For 19 point defects in crystals that contain tin I calculated the distance to the site's neighbours, change in volume per atom and maximum gap near the Fermi level with r2SCAN, using VASP, and collected the results below.

| crystal | crystal structure | defect | mean distance to neighbours (Å) | change in volume (%) | max. gap near the Fermi level (eV) |
|---|---|---|---|---|---|
| Si2GeSn | R3m | Ga-doped, cell of 28 atoms | 2.395 | −1.89 | 0.223 |
| Si6SnC7 | R3m | 4.76% B | 2.043 | 0.53 | 0.246 |
| Cu2ZnSnS4 | I-42m | Cd-doped, cell of 32 atoms | 2.519 | 1.78 | 0.341 |
| SiGe2Sn | P-4m2 | 25% Ga | 2.465 | −2.76 | 0.343 |
| SiSn | Imm2 | Mg-doped, cell of 30 atoms | 2.721 | 1.58 | 0.400 |
| Sn2PbTeSe2 | P2_1 | Bi-doped, cell of 24 atoms | 3.219 | 1.07 | 0.412 |
| Si11Sn | Cm | 4.55% Ga | 2.402 | 0.43 | 0.416 |
| Si4Sn | C2/m | Sb-doped, cell of 30 atoms | 2.609 | −0.28 | 0.518 |
| ZnAg2SnS4 | I-4 | Pb-doped, cell of 32 atoms | 2.532 | 0.81 | 0.566 |
| NaSnN | P6_3mc | 25% Sb | 2.253 | −0.45 | 0.846 |
| Sn2SeS3 | Imm2 | Br-doped, cell of 24 atoms | 2.901 | 0.47 | 0.862 |
| Si7SnC8 | Cm | P-doped, cell of 32 atoms | 2.194 | 3.69 | 1.011 |
| ZrPtSn | half-Heusler | Pb-doped, cell of 48 atoms | 2.815 | 0.25 | 1.115 |
| WSnO5 | Pm | V-doped, cell of 28 atoms | 2.012 | −1.08 | 1.552 |
| SiGe2Sn3N8 | Imm2 | Al-doped, cell of 28 atoms | 2.061 | −0.37 | 1.559 |
| SiSn6O8 | F-43m | Pb-doped, cell of 30 atoms | 2.231 | 0.56 | 1.596 |
| ZnSnO3 | R3c | Cd-doped, cell of 40 atoms | 2.158 | 1.49 | 1.868 |
| Si5SnC6 | R3 | N-doped, cell of 48 atoms | 1.955 | −0.16 | 2.776 |
| Li2WSnO6 | R3 | Cd-doped, cell of 40 atoms | 2.151 | 3.30 | 3.110 |

The largest change in volume per atom belongs to P-doped Si7SnC8 (3.69 %), the smallest to SiGe2Sn with 25% Ga (−2.76 %). Sorting by change in volume per atom tells little about maximum gap near the Fermi level. The two look unrelated in this set. Averaged over the 3 crystals that contain germanium, the change in volume per atom is −1.67 %. For the rest it is 0.87 %.